We calculated the surface energy, net spin moment per atom, density of states near the Fermi level and work function of 8 films with (11-20) faces with PBEsol. The calculations were run in SIESTA, and the results are collected in the table below.

| crystal | crystal structure | film | surface energy (J/m²) | net moment per atom (μB) | DOS within 0.2 eV of the Fermi level (states/eV per atom) | work function (eV) |
|---|---|---|---|---|---|---|
| NbMnAs2(11-20) | P-3m1 | 3.4 Å | 1.2 | 0.928 | 0.500 | 5.0 |
| Mn2TeSe(11-20) | R3m | 6.3 Å | 0.5 | 2.330 | 0.573 | 4.9 |
| Co3Ge2(11-20) | P-6m2 | 3.9 Å | 1.7 | 0.610 | 1.287 | 4.7 |
| CrSb(11-20) | NiAs type | 5.9 Å | 1.4 | 1.519 | 0.584 | 4.3 |
| NiCu(11-20) | R-3m | 5.0 Å | 2.9 | 0.217 | 1.234 | 4.2 |
| Ni(11-20) | hcp | 6.1 Å | 3.2 | 0.715 | 1.812 | 4.2 |
| CoNiCu(11-20) | P3m1 | 3.7 Å | 2.9 | 0.849 | 1.329 | 4.1 |
| CoAg(11-20) | R-3m | 6.7 Å | 1.7 | 0.873 | 1.048 | 4.1 |

The surface energy and the density of states near the Fermi level tend to go together here. Where the surface energy is higher, the density of states near the Fermi level is mostly higher as well. NbMnAs2(11-20) and Mn2TeSe(11-20) show an exception. The surface energy is higher for NbMnAs2(11-20) (1.2 J/m², against 0.5 J/m² for Mn2TeSe(11-20)), yet the density of states near the Fermi level of NbMnAs2(11-20) is lower: 0.500 states/eV per atom against 0.573 states/eV per atom. Averaged over the 3 crystals that contain nickel, the surface energy is 3.0 J/m², compared with 1.3 J/m² for the rest.